### Calculation of maximum atomic spin moment and work function for films with (110) faces

Calculations were carried out with GPAW at the WC level for 6 films with (110) faces. The maximum atomic spin moment and work function obtained are listed below. Prior to these calculations, the structures were relaxed with PBEsol.

```
crystal	crystal structure	film	max. spin moment of an atom (μB)	work function (eV)
MnZn(110)	CsCl type	8.3 Å	3.210	4.723
Fe5Co3Ru2(110)	–	10 Å, Ru at the surface	2.743	5.111
MnAl2Cu(110)	P4/mmm	7.9 Å	2.704	4.643
Fe3Ni5Ru2(110)	–	9 Å, Ru at the surface	2.573	4.968
Co(110)	fcc	8.6 Å	1.832	4.550
Ni(110)	fcc	7.3 Å	0.785	4.574
```

Of all entries, MnZn(110) has the largest maximum atomic spin moment and Ni(110) the smallest, with 3.210 μB and 0.785 μB respectively. Crystals with a larger maximum atomic spin moment tend to have a larger work function as well. MnZn(110) goes against this: its maximum atomic spin moment is larger than that of Fe5Co3Ru2(110) (3.210 μB against 2.743 μB), yet its work function is smaller (4.723 eV against 5.111 eV).